### Table of density and volume per atom for crystals of three elements

These are my PBEsol results from Quantum ESPRESSO for 13 crystals of three elements, listing the density and volume per atom of each.

| crystal | density (g/cm³) | volume per atom (Å³) |
|---|---|---|
| CaAl2Si2 (P-3m1) | 2.4 | 20.6 |
| Al3GaS6 (R-3) | 3.2 | 17.9 |
| Sc2BN3 (P4/mmm) | 3.9 | 10.1 |
| Sr2TeS (R-3m) | 4.5 | 31.0 |
| ZrTiSi4 (C2/m) | 4.6 | 15.1 |
| MgCd2O3 (P3m1) | 5.6 | 14.7 |
| Y2ZnCu (Heusler) | 6.1 | 20.9 |
| Ba3PbO (Pm-3m) | 6.6 | 32.0 |
| Nb3CS2 (P-3m1) | 7.0 | 14.0 |
| MoSiAs (P4/nmm) | 7.3 | 15.1 |
| CuAuSn2 (P3m1) | 10.2 | 20.3 |
| RuWSi (half-Heusler) | 10.8 | 16.0 |
| LaPdPb2 (P4/mmm) | 10.9 | 25.1 |

In this set, the volume per atom and the density don't seem to be connected in any obvious way. The density follows from the mean atomic mass over the volume per atom. In u and Å³, that ratio times 1.6605 is the density in g/cm³. CaAl2Si2 and CuAuSn2 have nearly the same volume per atom (20.6 Å³ and 20.3 Å³), but their density differs clearly: 2.4 g/cm³ against 10.2 g/cm³.